The table lists the maximum atomic spin moment, density of states near the Fermi level and degree of spin polarisation near the Fermi level of 11 crystals of three elements, calculated with LDA in FLEUR. Before these calculations, all structures had been relaxed with r2SCAN. Values of mean atomic mass follow from each formula and are not outputs of the calculations.

| crystal | max. spin moment of an atom (μB) | DOS within 0.2 eV of the Fermi level (states/eV per atom) | mean atomic mass (u) | degree of spin polarisation (%) |
|---|---|---|---|---|
| NbCo2Ir (Heusler) | 0.92 | 2.1 | 100.75 | 68.56 |
| Fe2NiPt5 (I4/mmm) | 3.07 | 1.2 | 143.22 | 53.97 |
| AlFeCo2 (Heusler) | 2.63 | 0.4 | 50.17 | 19.69 |
| MgCoO2 (R-3m) | 2.54 | 0.8 | 28.81 | 100.00 |
| NbCo6Mo (P4/mmm) | 0.81 | 1.2 | 67.81 | 7.85 |
| NiPt2Rh (P3m1) | 0.75 | 1.9 | 137.94 | 18.23 |
| NbAlCo2 (Heusler) | 0.79 | 0.8 | 59.44 | 1.41 |
| BiFeO3 (R3m) | 3.17 | 0.9 | 62.56 | 62.25 |
| TaVN2 (P4/mmm) | 0.34 | 0.8 | 64.98 | 10.54 |
| Ti2CrN3 (P-3m1) | 1.98 | 0.6 | 31.63 | 28.00 |
| CoNiMo2 (P3m1) | 0.70 | 1.1 | 77.38 | 8.44 |

Most crystals with a larger maximum atomic spin moment also show a higher degree of spin polarisation near the Fermi level, although the pattern is not strict. The tendency does not hold for AlFeCo2 and NbCo2Ir. With 2.63 μB against 0.92 μB, AlFeCo2 leads in maximum atomic spin moment, while its degree of spin polarisation near the Fermi level of 19.69 % is lower than the 68.56 % of NbCo2Ir. The highest degree of spin polarisation near the Fermi level in the table belongs to MgCoO2 (100.00 %), the lowest to NbAlCo2 (1.41 %).